Here we collect the defect formation energy, outward shift of the neighbours and maximum shift of a host atom of 8 point defects in crystals that contain cadmium. The values come from calculations with PBEsol, run in the unnamed code.

```
crystal     crystal structure                                                       defect  defect formation energy (eV)  mean outward shift of neighbours (Å)  max. shift of a host atom (Å)
Ti2MnCdO6                  Pc                          Ti-on-Cd antisite, cell of 40 atoms                         −2.90                                  −0.2                           0.37
Cd2TeSe                    Cm                   Te vacancy (site 1 of 3), cell of 23 atoms                          2.38                                  −0.1                           0.90
Ti2ZnCdO6                  R3                    O vacancy (3-fold site), cell of 39 atoms                          4.69                                  −0.1                           0.62
NaCdSb                   Pnma                                 Na vacancy, cell of 23 atoms                          1.36                                   0.0                           0.10
Zn3CdSeS3                  Cm             Zn-on-S antisite (site 4 of 6), cell of 32 atoms                          4.26                                   0.0                           0.76
Cd3TeSe2               Cmc2_1  Se-on-Cd antisite (next to 3 Se and 1 Te), cell of 36 atoms                          2.39                                   0.1                           0.21
Ga4CdO7                  C2/c                   Ga vacancy (site 2 of 2), cell of 23 atoms                          9.90                                   0.2                           0.69
MgZn4Cd3O8                 Cm                   Zn vacancy (site 1 of 3), cell of 31 atoms                          5.65                                   0.2                           0.28
```

In most cases, a higher defect formation energy comes with a larger outward shift of the neighbours. An exception is the O vacancy in Ti2ZnCdO6. Its defect formation energy of 4.69 eV is higher than the 1.36 eV of the Na vacancy in NaCdSb. Its outward shift of the neighbours of −0.1 Å is smaller than the 0.0 Å of the Na vacancy in NaCdSb. The Te vacancy in Cd2TeSe and the Se-on-Cd antisite in Cd3TeSe2 have nearly the same defect formation energy, 2.38 eV and 2.39 eV. Their outward shift of the neighbours differs clearly: −0.1 Å against 0.1 Å. Of all crystals here, the Ga vacancy in Ga4CdO7 has the highest defect formation energy, with 9.90 eV. At the other end is the Ti-on-Cd antisite in Ti2MnCdO6, with −2.90 eV.

The defect energies assume neutral defects. Atoms are exchanged with the pure elements.